For this exercise, the formation energy and density of states near the Fermi level of 11 crystals of two elements were calculated with vdW-DF-cx, using VASP 6.6.1, and collected in the table below.

\begin{tabular}{lrrr}
\hline
crystal & structure & formation energy (eV/atom) & DOS within 0.2 eV of the Fermi level (states/eV per atom) \\
\hline
MnCo & Cmmm & 0.14 & 1.6 \\
FeNi & CsCl type & 0.11 & 1.6 \\
TaRu & CsCl type & -0.25 & 1.5 \\
Ti2Pd & P4/nmm & -0.33 & 1.4 \\
MoP & rock salt & -0.03 & 1.2 \\
V2Pd & P4/nmm & -0.19 & 0.9 \\
VPt2 & Immm & -0.57 & 0.7 \\
TaMo & CsCl type & -0.19 & 0.6 \\
InTe & rock salt & -0.30 & 0.5 \\
TiRu & CsCl type & -0.74 & 0.3 \\
RuSi & CsCl type & -0.64 & 0.1 \\
\hline
\end{tabular}

Of all entries, MnCo had the highest formation energy (0.14 eV/atom) and TiRu the lowest formation energy (−0.74 eV/atom). The table showed a tendency for the formation energy to be higher in crystals whose density of states near the Fermi level was higher. Comparing Ti2Pd with TaMo gave a counterexample. The density of states near the Fermi level of Ti2Pd, 1.4 states/eV per atom, was higher than that of TaMo, 0.6 states/eV per atom, whereas its formation energy, −0.33 eV/atom, was lower than the −0.19 eV/atom found for TaMo. For the 3 entries that contain ruthenium, the mean formation energy came to −0.54 eV/atom, whereas the other entries gave −0.17 eV/atom.